## Density of states near the Fermi level and substitution energy across germanium-doped crystals that contain tin

The table below has 7 germanium-doped crystals that contain tin in it. The columns are density of states near the Fermi level and substitution energy. None of it is measured. It all comes from r2SCAN runs in VASP.

<table>
<tr><th>crystal</th><th>crystal structure</th><th>defect</th><th>DOS within 0.4 eV of the Fermi level (states/eV per atom)</th><th>substitution energy (eV)</th></tr>
<tr><td>AuSn</td><td>NiAs type</td><td>Ge-doped, cell of 32 atoms</td><td>0.4</td><td>1.02</td></tr>
<tr><td>AuSnSb</td><td>P2_13</td><td>Ge-doped, cell of 24 atoms</td><td>0.4</td><td>0.49</td></tr>
<tr><td>Cu2AgSn</td><td>P-6m2</td><td>Ge-doped, cell of 32 atoms</td><td>0.4</td><td>0.26</td></tr>
<tr><td>InSnO4</td><td>I-4m2</td><td>Ge-doped, cell of 30 atoms</td><td>0.9</td><td>0.13</td></tr>
<tr><td>Zr3Sn</td><td>Pm-3n</td><td>Ge-doped, cell of 32 atoms</td><td>1.2</td><td>0.10</td></tr>
<tr><td>Zr6AlSn</td><td>Pm-3</td><td>Ge-doped, cell of 32 atoms</td><td>1.2</td><td>-0.43</td></tr>
<tr><td>Nb3Sn</td><td>Pm-3n</td><td>Ge-doped, cell of 32 atoms</td><td>1.1</td><td>-0.44</td></tr>
</table>

The substitution energy runs from -0.44 eV for Ge-doped Nb3Sn up to 1.02 eV for Ge-doped AuSn. Put the density of states near the Fermi level next to the substitution energy. Mostly, when one goes up, the other goes down. The trend isn't perfect. Compare Ge-doped Zr3Sn with Ge-doped Nb3Sn. Density of states near the Fermi level: 1.2 states/eV per atom and 1.1 states/eV per atom. Substitution energy: 0.10 eV and -0.44 eV. So Ge-doped Zr3Sn has the higher density of states near the Fermi level, but its substitution energy is higher. The defects are neutral. Their energies are for atoms exchanged with the pure elements.